Using PW91 as implemented in SIESTA 5.4.2, the band gap and electron affinity of 7 films that contain tellurium were calculated. The results are shown below. Before these calculations, the structures were relaxed with PBE.

```
crystal            crystal structure    film  band gap (eV)  electron affinity (eV)
CdTe(10-10)                 wurtzite  16.2 Å           1.16                   4.111
GaTlTeSe(100)                 P4/mbm   8.5 Å           0.81                   4.658
Ge2SnTe2Se(010)                   Cm   8.5 Å           0.80                   3.931
SrCaTeS(11-20)                   R3m   6.6 Å           1.34                   2.304
Cd5Te2Se2S(11-20)                R3m   6.7 Å           1.59                   3.986
CsKTe3(110)                   Cmc2_1  13.9 Å           0.65                   3.543
Sn4PbTe2S3(11-20)                R3m   6.5 Å           0.57                   3.797
```

Of all entries, SrCaTeS(11-20) has the smallest electron affinity at 2.304 eV, and GaTlTeSe(100) the largest at 4.658 eV. In this table, the electron affinity and the band gap show no clear relation to each other.

The 3 crystals that contain selenium have a mean electron affinity of 4.192 eV, and the others one of 3.439 eV. A similar electron affinity does not mean a similar band gap here: Ge2SnTe2Se(010) and Cd5Te2Se2S(11-20) have electron affinities of 3.931 eV and 3.986 eV, but band gaps of 0.80 eV and 1.59 eV.